# Crystals that contain tin, Poisson's ratio and minimum optical phonon frequency

I calculated the Poisson's ratio and minimum optical phonon frequency of 9 crystals that contain tin with SevenNet-l3i5 in SevenNet, and the table below lists the results.

```
crystal      structure  Poisson's ratio  min. optical phonon at Γ (cm⁻¹)
Ni4GeSn          P-6m2             0.46                           −49.44
Cu5AuSn6          C2/m             0.39                            22.54
Cu4AgAu3Sn4       Amm2             0.41                            24.39
NiAuSn2           P3m1             0.39                            29.65
TiSnPb2O6         Amm2             0.30                            42.85
Ni2Cu3AgSn2         Pm             0.40                            45.98
Si6SnPb          P-42m             0.30                            65.17
CaSc2SnO6          R-3             0.27                           142.40
SiGeSn2O8         Cmm2             0.26                           146.00
```

Crystals with a higher minimum optical phonon frequency mostly have a lower Poisson's ratio, though not without exceptions. Ni2Cu3AgSn2 does not fit this: its minimum optical phonon frequency is higher than that of Cu5AuSn6 (45.98 cm⁻¹ against 22.54 cm⁻¹), yet its Poisson's ratio is higher (0.40 against 0.39).

I list imaginary phonon frequencies as negative numbers in the table. Where one appears, the structure is not stable in the form given here.